**Results for films that contain lanthanum: ionisation energy, band gap and surface energy**

We calculated the ionisation energy, band gap and surface energy of 12 films that contain lanthanum with r2SCAN as implemented in the unnamed code, and the values are collected in the table.

```
crystal           crystal structure    film  ionisation energy (eV)  band gap (eV)  surface energy (J/m²)
LaSi(010)                      Pnma   4.0 Å                     2.6            0.4                  0.882
LaNiBi(110)            half-Heusler  11.7 Å                     3.4            0.2                  0.951
LaTaO4(010)                    P2/c   5.7 Å                     7.1            4.9                  0.661
KLaTiO4(100)                 P4/nmm   5.7 Å                     4.4            2.8                  1.020
La5As4P(010)                   Immm   9.1 Å                     3.8            0.1                  0.640
LaNbO4(110)                    C2/c  14.6 Å                     5.3            4.3                  1.063
LaTaSi2O8(100)                I-4m2  10.3 Å                     7.2            3.4                  0.534
La2MgMnO6(11-20)                R-3   5.5 Å                     5.8            1.6                  1.282
LaH3(110)                     Fm-3m  11.7 Å                     2.9            1.2                  0.762
La2SeNF(010)                   C2/m   8.1 Å                     4.0            2.2                  0.839
LaClO(100)                   P4/nmm   4.1 Å                     7.2            5.2                  0.539
LaBiO4(001)                    C2/c   8.3 Å                     5.9            1.2                  1.036
```

Crystals with a higher ionisation energy generally had a larger band gap, although the trend was not strict. The trend was broken by LaBiO4(001) and KLaTiO4(100): although the ionisation energy was higher for LaBiO4(001) (5.9 eV) than for KLaTiO4(100) (4.4 eV), the band gap of LaBiO4(001) was smaller, at 1.2 eV against 2.8 eV.

The mean band gap was 3.3 eV among the 7 crystals that contain oxygen and 0.8 eV among those that did not. The band gap ranged from 0.1 eV for La5As4P(010) to 5.2 eV for LaClO(100).